### Calculated minimum direct gap, formation energy and effective hole mass for crystals that contain yttrium

Table of minimum direct gap, formation energy and effective hole mass, calculated with PBEsol in VASP 6.6.1, covering 13 crystals that contain yttrium.

<table>
<tr><th>crystal</th><th>structure</th><th>minimum direct gap (eV)</th><th>formation energy (eV/atom)</th><th>hole mass (mₑ)</th></tr>
<tr><td>La2YAu3O6</td><td>C2/m</td><td>2.596</td><td>−2.2447</td><td>1.33</td></tr>
<tr><td>YScTa2O8</td><td>C2</td><td>3.844</td><td>−3.2934</td><td>2.01</td></tr>
<tr><td>Y2Sc5InN8</td><td>C222</td><td>0.386</td><td>−1.7025</td><td>0.36</td></tr>
<tr><td>Y2Sc3InN6</td><td>P3m1</td><td>1.069</td><td>−1.6063</td><td>0.41</td></tr>
<tr><td>Y2InN3</td><td>I4/mmm</td><td>0.699</td><td>−1.2002</td><td>0.37</td></tr>
<tr><td>Y3TaO7</td><td>Cmcm</td><td>3.514</td><td>−3.5282</td><td>1.73</td></tr>
<tr><td>YAl4InN6</td><td>Cm</td><td>2.240</td><td>−1.1702</td><td>1.33</td></tr>
<tr><td>LaYTe3</td><td>P3m1</td><td>0.961</td><td>−1.3402</td><td>0.22</td></tr>
<tr><td>KYCd2Cl8</td><td>Cm</td><td>3.136</td><td>−1.5753</td><td>3.69</td></tr>
<tr><td>YSc2Ga2N5</td><td>R-3m</td><td>1.502</td><td>−1.2166</td><td>0.62</td></tr>
<tr><td>YGa2InN4</td><td>I-4</td><td>1.585</td><td>−0.6451</td><td>1.27</td></tr>
<tr><td>YInPb2Se5</td><td>Cmc2_1</td><td>1.287</td><td>−0.8914</td><td>0.41</td></tr>
<tr><td>Y3Al4GaO12</td><td>R3</td><td>3.664</td><td>−3.1719</td><td>1.70</td></tr>
</table>

Where the effective hole mass is larger, the minimum direct gap tends to be larger as well. Against the trend, KYCd2Cl8 has a minimum direct gap of 3.136 eV, smaller than the 3.664 eV of Y3Al4GaO12, even though its effective hole mass of 3.69 mₑ is larger than the 1.70 mₑ of Y3Al4GaO12. The largest effective hole mass in the table is that of KYCd2Cl8 (3.69 mₑ), the smallest that of LaYTe3 (0.22 mₑ).